The Fermi velocity, density and formation energy of crystals that contain titanium from calculation

We calculated the Fermi velocity, density and formation energy of 11 crystals that contain titanium with PBEsol, using VASP 6.6.1, and collected the results in the table below. The column for mean atomic mass followed from the composition alone and did not depend on the calculations.

```
crystal             mean Fermi velocity (×10⁵ m/s)  density (g/cm³)  formation energy (eV/atom)  mean atomic mass (u)
Ti3Ag (Cu3Au type)                           1.527              6.4                        0.07                    63
ZrTi2 (I4/mmm)                               2.246              5.6                        0.08                    62
TiCrCN (R3m)                                 2.321              5.8                       -0.84                    31
TiNbCo2 (P4/mmm)                             2.677              8.0                       -0.20                    65
TiCu (Pmma)                                  2.836              6.8                       -0.08                    56
HfTiC (R3m)                                  3.266              9.2                       -0.70                    79
TiPd2Sn (Heusler)                            3.379              9.7                       -0.64                    95
TiTaMo2 (Cmm2)                               3.700             10.9                       -0.04                   105
Ti2AlW (P4/mmm)                              3.877              8.1                       -0.29                    77
HfTiSi2 (Cmmm)                               4.065              7.5                       -0.55                    71
TiMo3 (P2/m)                                 4.676              9.1                       -0.12                    84
```

The mean atomic mass tended to rise with the density. Against this tendency, the density of TiCrCN (5.8 g/cm³) exceeded that of ZrTi2 (5.6 g/cm³), while the mean atomic mass of TiCrCN, at 31 u, was lower than that of ZrTi2, at 62 u. Density is the mean atomic mass divided by the volume per atom. For ZrTi2, the volume per atom of 18.460 Å³, against 8.959 Å³ for TiCrCN, was large enough to make it the less dense crystal even though its atoms were heavier.